## Maximum shift of a host atom and outward shift of the neighbours in a set of oxygen vacancies

The maximum shift of a host atom and outward shift of the neighbours tabulated here were calculated for 12 oxygen vacancies. The calculations used PET-MAD-S 1.6 and were run in UPET.

```
crystal	crystal structure	defect	max. shift of a host atom (Å)	mean outward shift of neighbours (Å)
HfNbW2O8	P2/m	O vacancy (next to 2 Nb and 1 W), cell of 23 atoms	0.725	-0.390
Ag3O4	P2_1/c	O vacancy (site 1 of 2), cell of 27 atoms	0.290	-0.183
PbSO3	P2_1/m	O vacancy (site 1 of 2), cell of 39 atoms	0.165	-0.131
CuO	P4_2/mmc	O vacancy, cell of 31 atoms	0.129	-0.125
ReBiO4	Cmcm	O vacancy (site 1 of 3), cell of 23 atoms	0.315	-0.066
RuO2	P4_2/mnm	O vacancy, cell of 23 atoms	0.071	-0.065
PtMoO4	Cmmm	O vacancy (next to 1 Mo and 2 Pt), cell of 23 atoms	0.253	-0.059
Ta2O5	Cm	O vacancy (site 11 of 11), cell of 41 atoms	0.191	-0.012
SnO	–	O vacancy, sheet, cell of 35 atoms	0.330	0.003
NaTlO2	R-3m	O vacancy, cell of 27 atoms	0.148	0.087
IrMoO5	Amm2	O vacancy (next to 1 Ir and 1 Mo), +1.2% biaxial strain in the (001) plane, cell of 27 atoms	0.608	0.134
TiO2	Pbcn	O vacancy, cell of 23 atoms	0.312	0.199
```

The largest maximum shift of a host atom in the table belongs to the O vacancy in HfNbW2O8 (0.725 Å). The smallest maximum shift of a host atom belongs to the O vacancy in RuO2 (0.071 Å). Within this set, knowing the maximum shift of a host atom of a crystal says little about its outward shift of the neighbours. The O vacancy in ReBiO4 and the O vacancy in TiO2 have almost the same maximum shift of a host atom (0.315 Å and 0.312 Å) but a clearly different outward shift of the neighbours (-0.066 Å and 0.199 Å).